### Single layers: calculated minimum direct gap, mean nearest-neighbour distance and ionisation energy

Listed here are 12 single layers together with their minimum direct gap, mean nearest-neighbour distance and ionisation energy, as calculated in Quantum ESPRESSO at the WC level.

\begin{tabular}{lrrr}
\hline
crystal & minimum direct gap (eV) & mean nearest-neighbour distance (Å) & ionisation energy (eV) \\
\hline
PbCl2 & 3.58 & 2.90 & 7.240 \\
Bi2S3 & 1.38 & 2.77 & 6.388 \\
GeO & 2.13 & 2.08 & 5.548 \\
SnO & 3.18 & 2.23 & 5.483 \\
PbO & 2.90 & 2.23 & 4.827 \\
MgCl2 & 6.02 & 2.51 & 8.232 \\
MoSe2 & 1.57 & 2.52 & 5.387 \\
GeSe & 0.91 & 2.51 & 4.327 \\
GeS & 1.41 & 2.38 & 4.600 \\
InBr3 & 3.02 & 2.69 & 7.272 \\
InI3 & 1.92 & 2.92 & 6.284 \\
BiAsTe2Se & 0.93 & 2.90 & 5.140 \\
\hline
\end{tabular}

MgCl2 has the largest minimum direct gap in the table, at 6.02 eV, while GeSe has the smallest, at 0.91 eV. There is a broad tendency for the ionisation energy and the minimum direct gap to rise together, with some exceptions. The tendency does not hold for Bi2S3 and PbO. Although Bi2S3 has a higher ionisation energy (6.388 eV, against 4.827 eV for PbO), its minimum direct gap of 1.38 eV is smaller than the 2.90 eV of PbO. Splitting the table, the 3 crystals that contain selenium give a mean minimum direct gap of 1.14 eV, while the others give 2.84 eV.